## Calculated transverse speed of sound and minimum optical phonon frequency of crystals that contain magnesium

I used UPET with PET-OMAD-S to calculate the transverse speed of sound and minimum optical phonon frequency of 9 crystals that contain magnesium. The table collects the results.

| crystal | transverse speed of sound (km/s) | min. optical phonon at Γ (cm⁻¹) |
|---|---|---|
| Mg2ZnCd4Se7 (R3m) | 1.72 | 18.67 |
| MgHgTeSe (R3m) | 1.34 | 20.77 |
| MgIn4CdTe8 (F-43m) | 1.41 | 25.86 |
| MgCd2Se3 (P3m1) | 1.66 | 29.63 |
| Mg7Te6Se (R-3m) | 2.53 | 34.44 |
| MgCdSe2 (R3m) | 1.71 | 37.98 |
| MgTe2 (Pa-3) | 2.10 | 51.14 |
| MgZnSeS (R3m) | 2.41 | 54.44 |
| Mg5Te3Se2 (C2/m) | 2.71 | 61.19 |

I find that a higher transverse speed of sound usually goes with a higher minimum optical phonon frequency here. One deviation concerns Mg2ZnCd4Se7 and MgIn4CdTe8: with 1.72 km/s against 1.41 km/s, Mg2ZnCd4Se7 has the higher transverse speed of sound, yet its minimum optical phonon frequency, 18.67 cm⁻¹, is lower than the 25.86 cm⁻¹ of MgIn4CdTe8. Averaged over the 4 crystals that contain cadmium, the minimum optical phonon frequency is 28.04 cm⁻¹. For the rest it is 44.40 cm⁻¹. No crystal here has a minimum optical phonon frequency above that of Mg5Te3Se2 (61.19 cm⁻¹) or below that of Mg2ZnCd4Se7 (18.67 cm⁻¹). With a transverse speed of sound of 1.72 km/s for Mg2ZnCd4Se7 and 1.71 km/s for MgCdSe2, the two are close in transverse speed of sound. Their minimum optical phonon frequency, however, is 18.67 cm⁻¹ and 37.98 cm⁻¹.